### Mean nearest-neighbour distance, surface energy and band gap in films with (001) faces that contain oxygen, calculated values

Each row gives one of 12 films with (001) faces that contain oxygen, with the mean nearest-neighbour distance, surface energy and band gap calculated with PBEsol in Quantum ESPRESSO.

```
crystal,crystal structure,film,mean nearest-neighbour distance (Å),surface energy (J/m²),band gap (eV)
WO2(001),P4_2/mnm,4.0 Å,1.9472,2.003,0.000
YTaO4(001),P2_1,15.9 Å,2.0261,1.847,2.571
CrO2(001),P4_2/mnm,7.2 Å,1.7752,1.792,0.000
IrO2(001),I4_1/amd,4.8 Å,1.9583,1.462,0.000
Al2Ge2O7(001),C2/c,13.7 Å,1.7488,1.234,3.393
SrZrO3(001),Pnma,11.5 Å,2.1122,1.214,3.779
ZrTiO4(001),C2/m,19.4 Å,1.9002,1.208,3.000
LiGaO2(001),I4_1/amd,8.5 Å,1.9738,1.147,1.481
CaTiO3(001),Pnma,8.0 Å,1.9574,1.112,2.293
YVO4(001),I4_1/a,8.3 Å,1.8079,0.771,2.789
BiVO4(001),I4_1/a,5.8 Å,1.8090,0.395,2.676
MoO2(001),Fd-3m,6.1 Å,1.9517,0.329,0.000
```

Across these crystals, the band gap gives no clear guide to the surface energy. WO2(001) has the highest surface energy in the table (2.003 J/m²). The lowest belongs to MoO2(001) (0.329 J/m²).